We report here the substitution energy, density of states near the Fermi level, distance to the site's neighbours and change in volume per atom of 13 indium-doped crystals, as calculated at the PBEsol level in VASP 6.6.1.

| crystal | crystal structure | defect | substitution energy (eV) | DOS within 0.4 eV of the Fermi level (states/eV per atom) | mean distance to neighbours (Å) | change in volume (%) |
|---|---|---|---|---|---|---|
| Si6GeC5 | Pmm2 | In-doped, cell of 48 atoms | 2.4 | 0.1 | 2.16 | 2.133 |
| Al10WMo | P312 | In-doped, cell of 36 atoms | 1.1 | 0.2 | 2.84 | 1.323 |
| MgGePb2N4 | I-4 | In-doped, cell of 32 atoms | 0.8 | 0.2 | 2.16 | 1.872 |
| AlGaAu | I-4m2 | In-doped, +4.5% biaxial strain in the (001) plane, cell of 24 atoms | 0.2 | 0.3 | 2.94 | 1.282 |
| PtBiSb | R3 | In-doped, cell of 24 atoms | 0.6 | 0.4 | 2.76 | 0.179 |
| CdAuSn2 | P-3m1 | In-doped, cell of 36 atoms | 0.0 | 0.4 | 3.04 | 0.615 |
| TiN | rock salt | In-doped, cell of 32 atoms | 6.1 | 0.4 | 2.19 | 2.444 |
| Mg16ScAl12 | I-43m | In-doped, cell of 29 atoms | 0.1 | 0.4 | 3.26 | 0.685 |
| Co2NiS4 | spinel | In-doped, cell of 28 atoms | 1.0 | 0.5 | 2.41 | 5.012 |
| Ni2BiAs | P-6m2 | In-doped, cell of 32 atoms | -0.4 | 0.6 | 2.58 | -0.994 |
| Cr3Si | Pm-3n | In-doped, cell of 32 atoms | 3.5 | 0.7 | 2.60 | 2.342 |
| Fe3Sn | Fm-3m | In-doped, cell of 32 atoms | 0.6 | 0.9 | 2.57 | 0.212 |
| Zr3Au | Pm-3n | In-doped, cell of 32 atoms | 0.3 | 1.0 | 3.09 | 0.780 |

The largest change in volume per atom in the table is that of In-doped Co2NiS4 (5.012 %), and the smallest is that of In-doped Ni2BiAs (-0.994 %). Crystals with a higher substitution energy generally have a larger change in volume per atom as well. This tendency is not without exceptions. In-doped PtBiSb has a higher substitution energy than In-doped Mg16ScAl12 (0.6 eV against 0.1 eV), yet its change in volume per atom is smaller (0.179 % against 0.685 %).